The effective hole mass and minimum direct gap of 9 crystals that contain scandium have been calculated with PBE, using SIESTA 5.4.2. The results are collected in the following table. Prior to these calculations, all structures were relaxed with PBEsol. It should be kept in mind that the mean atomic mass is given by the formula alone.

<table>
<tr><th>crystal</th><th>hole mass (mₑ)</th><th>mean atomic mass (u)</th><th>minimum direct gap (eV)</th></tr>
<tr><td>Sc3AlInN5 (I4mm)</td><td>0.3</td><td>34.7</td><td>0.334</td></tr>
<tr><td>YScGaN3 (Cm)</td><td>0.4</td><td>40.9</td><td>0.834</td></tr>
<tr><td>Sc3AlGaN5 (Cm)</td><td>0.5</td><td>30.2</td><td>1.388</td></tr>
<tr><td>LaSc4InN6 (C2/m)</td><td>0.5</td><td>43.1</td><td>1.433</td></tr>
<tr><td>YSc2Ga2N5 (R3m)</td><td>0.7</td><td>38.8</td><td>1.443</td></tr>
<tr><td>ScInCd3O6 (R3m)</td><td>1.2</td><td>53.9</td><td>0.643</td></tr>
<tr><td>ScTaO4 (P-4m2)</td><td>1.2</td><td>48.3</td><td>2.948</td></tr>
<tr><td>ScGaSi2O7 (C2)</td><td>2.2</td><td>25.7</td><td>4.170</td></tr>
<tr><td>YSc3B4O12 (R32)</td><td>2.6</td><td>23.0</td><td>4.779</td></tr>
</table>

Where the effective hole mass is larger, the minimum direct gap is mostly larger too. One exception is given by ScInCd3O6, whose effective hole mass (1.2 mₑ) is larger than that of LaSc4InN6 (0.5 mₑ) while its minimum direct gap (0.643 eV) is smaller than that of LaSc4InN6 (1.433 eV).